Calculated values of density of states near the Fermi level, maximum atomic spin moment, Fermi velocity and degree of spin polarisation near the Fermi level for 8 crystals of three elements are collected in the table. All calculations used PBE and were run in VASP.

| crystal | structure | DOS within 0.2 eV of the Fermi level (states/eV per atom) | max. spin moment of an atom (μB) | mean Fermi velocity (×10⁵ m/s) | degree of spin polarisation (%) |
|---|---|---|---|---|---|
| VMnBi2 | P-3m1 | 0.93 | 3.50 | 2.751 | 44.3 |
| FeCoPd2 | Pmmm | 1.00 | 3.02 | 2.775 | 71.5 |
| Fe2CoPt | P2/m | 1.00 | 2.77 | 2.734 | 65.8 |
| Zn2FeSi | Heusler | 0.82 | 2.02 | 3.695 | 43.4 |
| CoNiRu2 | P3m1 | 1.23 | 1.54 | 3.000 | 23.1 |
| Ni2PdPt | R3m | 1.52 | 0.80 | 2.761 | 65.2 |
| PrCuO2 | R-3m | 1.17 | 1.90 | 0.574 | 100.0 |
| CoNiPt2 | Pmmm | 1.18 | 1.95 | 3.048 | 57.1 |

Ordered by density of states near the Fermi level, the crystals fall roughly into the reverse order of maximum atomic spin moment. Compared with Zn2FeSi, FeCoPd2 has a higher density of states near the Fermi level (1.00 states/eV per atom against 0.82 states/eV per atom) but a larger maximum atomic spin moment (3.02 μB against 2.02 μB), contrary to the trend. The 3 crystals that contain nickel have a mean maximum atomic spin moment of 1.43 μB, the others one of 2.64 μB. Among these crystals, the maximum atomic spin moment is largest for VMnBi2 (3.50 μB) and smallest for Ni2PdPt (0.80 μB).